These are my r2SCAN results from VASP 6.6.1 for 10 chromium-doped crystals that contain oxygen, listing the distance to the site's neighbours, change in volume per atom and gap between filled and empty levels of each.

```
crystal     crystal structure                      defect  mean distance to neighbours (Å)  change in volume (%)  gap between filled and empty levels (eV)
ZrSiO4               I4_1/amd  Cr-doped, cell of 48 atoms                            1.751                  1.13                                     1.717
Al2SiO5                  Pnma  Cr-doped, cell of 32 atoms                            1.764                  1.80                                     1.970
WMoO6                    P4mm  Cr-doped, cell of 32 atoms                            1.768                 −1.28                                     0.000
Sr2MnO4                I4/mmm  Cr-doped, cell of 28 atoms                            1.923                  0.48                                     0.350
LiNbO3                    R3c  Cr-doped, cell of 40 atoms                            1.930                 −1.28                                     0.388
Cd2GeSn2O8               C2/m  Cr-doped, cell of 26 atoms                            1.950                 −2.94                                     0.462
Cu2O                    Pn-3m  Cr-doped, cell of 24 atoms                            1.968                  1.38                                     0.143
MgRh2O4                spinel  Cr-doped, cell of 28 atoms                            2.009                 −1.00                                     1.543
NiCO3                    R-3c  Cr-doped, cell of 40 atoms                            2.077                  1.22                                     0.000
KLaO2                    R-3m  Cr-doped, cell of 28 atoms                            2.133                 −5.11                                     2.818
```

The change in volume per atom tells you little about the gap between filled and empty levels in this table. I don't see a consistent pattern.